Crystals of space group P4/mbm: formation energy and volume per atom

For 18 crystals of space group P4/mbm, we calculated the formation energy and volume per atom with PBE+U, running VASP 6.6.1. Here is what came out. Unlike the other columns, the mean atomic mass comes straight from the formula rather than from the calculations. Calculations of this kind don't show whether all of these crystals can be made, and some of them exist only on paper.

| crystal | formation energy (eV/atom) | volume per atom (Å³) | mean atomic mass (u) |
|---|---|---|---|
| Eu2Tl10Os3 | 0.39 | 24.56 | 195 |
| EuIn2Co9 | 0.05 | 14.08 | 76 |
| Gd2NiIr5C2 | -0.01 | 14.28 | 136 |
| EuNi9Sn2 | -0.15 | 13.89 | 76 |
| Eu5B4P6 | -0.34 | 19.90 | 66 |
| Gd2CdNi2 | -0.38 | 20.63 | 109 |
| Gd2FeRh5B2 | -0.57 | 14.58 | 91 |
| Gd2Pd2Sn | -0.87 | 22.94 | 129 |
| Rb3NiF5 | -2.60 | 20.33 | 46 |
| CsRb2NiF5 | -2.62 | 21.04 | 51 |
| CsK2NiF5 | -2.63 | 19.17 | 41 |
| RbNa2FeF5 | -2.74 | 15.80 | 31 |
| Cs3MnF5 | -2.85 | 24.67 | 61 |
| K3MnF5 | -2.86 | 18.66 | 30 |
| CsK2MnF5 | -2.88 | 20.10 | 40 |
| Cs2KCrF7 | -2.94 | 20.35 | 45 |
| Cs3CrF7 | -2.97 | 21.30 | 53 |
| SrEr2NiO5 | -3.06 | 12.98 | 62 |

Eu2Tl10Os3 comes out on top for formation energy with 0.39 eV/atom, while SrEr2NiO5 sits at the bottom with -3.06 eV/atom. On the whole, the mean atomic mass follows the formation energy upward, although some crystals may not fit the trend. The trend does not hold for CsK2NiF5 compared with SrEr2NiO5. With -2.63 eV/atom against -3.06 eV/atom, CsK2NiF5 has the higher formation energy, but its mean atomic mass of 41 u is lower than that of SrEr2NiO5, which is 62 u. The 9 crystals that contain fluorine have a mean formation energy of -2.79 eV/atom, compared with -0.55 eV/atom for the rest.